### Computed volume per atom, band gap and density of selected crystals of space group I-4 that contain nitrogen

For each of 8 crystals of space group I-4 that contain nitrogen, the table lists the volume per atom, band gap and density. These are computed values, obtained with PBE as implemented in VASP 6.6.1.

```
crystal     volume per atom (Å³)  band gap (eV)  density (g/cm³)
ZrSi5N8                    10.72           3.27            3.802
HfSi5N8                    10.67           3.36            4.793
Zn2SiSnN4                  12.13           1.31            5.708
TiSi5N8                    10.26           2.66            3.473
MgZnSiSnN4                 12.29           1.63            4.942
GeSn5N8                    14.65           0.24            6.300
Al2GaBN4                    9.57           3.12            4.133
ZrSi4GeN8                  10.99           2.27            4.192
```

In most cases, the crystals with a larger volume per atom are also those with a higher density. The tendency does not hold for ZrSi5N8 and HfSi5N8. With 10.72 Å³ against 10.67 Å³, ZrSi5N8 has the larger volume per atom, but with 3.802 g/cm³ against 4.793 g/cm³, its density is lower. We compute the density as the mean atomic mass divided by the volume per atom. The units are u for the mass and Å³ for the volume, and the factor 1.6605 turns the result into g/cm³. The 3 crystals that contain tin have a mean density of 5.650 g/cm³. For the others, the mean is 4.079 g/cm³.